Here are the ionisation energy, band gap and surface energy for 12 films that contain carbon. All values were calculated with PBEsol, using VASP 6.6.1.

| crystal | crystal structure | film | ionisation energy (eV) | band gap (eV) | surface energy (J/m²) |
|---|---|---|---|---|---|
| Si2GeC(100) | Pmn2_1 | 10.1 Å | 4.90 | 0.3 | 1.1 |
| Sr2Li2TeC(100) | Pmn2_1 | 8.2 Å | 2.51 | 0.3 | 0.5 |
| TiSiC2(11-20) | P3m1 | 4.9 Å | 4.30 | 0.4 | 2.2 |
| Si5Ge4C(11-20) | R3m | 3.8 Å | 5.07 | 0.6 | 0.7 |
| Si3Ge2C(100) | Imm2 | 3.6 Å | 5.05 | 0.8 | 0.9 |
| AlInTeC(11-20) | R3m | 3.6 Å | 5.06 | 0.9 | 0.5 |
| Al2TeC(11-20) | R3m | 3.6 Å | 5.05 | 1.4 | 0.6 |
| Al2CO(11-20) | P-6m2 | 8.6 Å | 5.18 | 2.3 | 1.4 |
| LiC(010) | Immm | 12.1 Å | 6.22 | 2.6 | 0.9 |
| LaCO(010) | C2/m | 4.0 Å | 4.95 | 3.5 | 0.8 |
| KSeCN(010) | Pbcm | 6.7 Å | 5.73 | 3.8 | 0.2 |
| CO2(0001) | P3_221 | 4.6 Å | 9.25 | 5.4 | -0.7 |

Looking down the columns, the crystals with the higher ionisation energy usually also have the larger band gap. Si5Ge4C(11-20) and LaCO(010) go against this. The ionisation energy of Si5Ge4C(11-20) is higher (5.07 eV against 4.95 eV), but its band gap is smaller than that of LaCO(010) (0.6 eV against 3.5 eV). The lowest ionisation energy belongs to Sr2Li2TeC(100), at 2.51 eV. The highest belongs to CO2(0001), at 9.25 eV.